For 9 crystals of the Cu3Au type, the volume per atom and density were calculated with r2SCAN using VASP 6.6.1, and the results are gathered in the following table. It should be kept in mind that the mean atomic mass is determined by the formula and is not an outcome of the calculations.

| crystal | volume per atom (Å³) | density (g/cm³) | mean atomic mass (u) |
|---|---|---|---|
| YAu3 | 20.2 | 13.938 | 169.95 |
| Au3Sn | 19.0 | 15.487 | 177.41 |
| GaAu3 | 17.2 | 15.968 | 165.16 |
| ZnAu3 | 16.7 | 16.287 | 164.07 |
| LiAu3 | 16.3 | 15.228 | 149.46 |
| AuRh3 | 14.7 | 14.303 | 126.43 |
| RhIr3 | 14.1 | 19.939 | 169.89 |
| TiRh3 | 14.0 | 10.575 | 89.15 |
| Cr3Ge | 12.0 | 7.902 | 57.15 |

As a rough tendency, rather than a strict rule, the mean atomic mass is higher for those crystals whose volume per atom is larger. ZnAu3 runs against this tendency: its volume per atom of 16.7 Å³ is larger than that of RhIr3 (14.1 Å³), yet its mean atomic mass, 164.07 u, is lower than the 169.89 u found for RhIr3.